The table below lists the gap between filled and empty levels, distance to the site's neighbours, maximum atomic spin moment and change in volume per atom of 7 point defects in crystals that contain zirconium, which we calculate with PBE in Quantum ESPRESSO.

<table>
<tr><th>crystal</th><th>crystal structure</th><th>defect</th><th>gap between filled and empty levels (eV)</th><th>mean distance to neighbours (Å)</th><th>max. spin moment of an atom (μB)</th><th>change in volume (%)</th></tr>
<tr><td>ZrTi3O8</td><td>C222</td><td>V-doped, cell of 36 atoms</td><td>0.25</td><td>2.014</td><td>0.71</td><td>0.20</td></tr>
<tr><td>Zr3HfO8</td><td>Amm2</td><td>12.5% N</td><td>0.23</td><td>2.110</td><td>0.53</td><td>1.10</td></tr>
<tr><td>ZrO2</td><td>Ccce</td><td>12.5% Y, +1.5% biaxial strain in the (110) plane</td><td>0.00</td><td>2.276</td><td>0.07</td><td>1.14</td></tr>
<tr><td>ZrHf2TiO8</td><td>Pmm2</td><td>F-doped, cell of 24 atoms</td><td>0.31</td><td>2.053</td><td>0.49</td><td>1.21</td></tr>
<tr><td>BaSrZr2O6</td><td>I-42m</td><td>16.7% N</td><td>0.00</td><td>2.190</td><td>0.63</td><td>1.88</td></tr>
<tr><td>ZrHfO4</td><td>I-4m2</td><td>Bi-doped, cell of 30 atoms</td><td>0.22</td><td>2.232</td><td>0.12</td><td>2.52</td></tr>
<tr><td>Ba2ZrPbO6</td><td>P4/mmm</td><td>As-doped, cell of 40 atoms</td><td>0.00</td><td>2.446</td><td>0.30</td><td>4.34</td></tr>
</table>

Of the crystals in the table, 3 contain hafnium. Their mean gap between filled and empty levels is 0.25 eV, that of the others 0.06 eV. The table shows a general tendency for the distance to the site's neighbours to decrease as the gap between filled and empty levels increases, although not in every case. F-doped ZrHf2TiO8 and V-doped ZrTi3O8 go against this tendency: F-doped ZrHf2TiO8 has the larger gap between filled and empty levels (0.31 eV against 0.25 eV), yet its distance to the site's neighbours is larger (2.053 Å against 2.014 Å).